This section collects the ionisation energy and minimum direct gap of 9 films that contain indium. Every value was obtained from HSE06 calculations carried out in VASP. Structural relaxation had been carried out with PBEsol before the properties were calculated.

| crystal | crystal structure | film | ionisation energy (eV) | minimum direct gap (eV) |
|---|---|---|---|---|
| Al2In2PN3(010) | Cm | 8.8 Å | 6.0 | 1.9 |
| Al3InO6(0001) | – | 9 Å, In at the surface | 5.5 | 3.5 |
| GaIn2As2P(11-20) | P3m1 | 8.3 Å | 5.4 | 1.8 |
| AlIn2SbAs2(11-20) | P3m1 | 8.7 Å | 5.3 | 1.6 |
| InAlSb2(11-20) | R3m | 9.0 Å | 5.1 | 1.7 |
| GaInSb2(11-20) | P3m1 | 8.9 Å | 5.1 | 1.7 |
| In2SbAs(11-20) | R3m | 8.9 Å | 5.1 | 1.3 |
| InSb(110) | zinc blende | 13.9 Å | 4.9 | 1.2 |
| GaInN2(10-10) | R-3m | 5.4 Å | 4.9 | 0.3 |

The two ends of the range in minimum direct gap are marked by Al3InO6(0001), with 3.5 eV, and by GaInN2(10-10), with 0.3 eV. On the whole, the ionisation energy follows the minimum direct gap, with crystals of larger minimum direct gap mostly showing a higher ionisation energy. Comparing InAlSb2(11-20) with AlIn2SbAs2(11-20) shows a departure from the tendency: InAlSb2(11-20) has the larger minimum direct gap (1.7 eV versus 1.6 eV) but the lower ionisation energy (5.1 eV versus 5.3 eV). The 4 crystals that contain aluminium have a mean minimum direct gap of 2.2 eV, while the mean for the remaining crystals is 1.3 eV.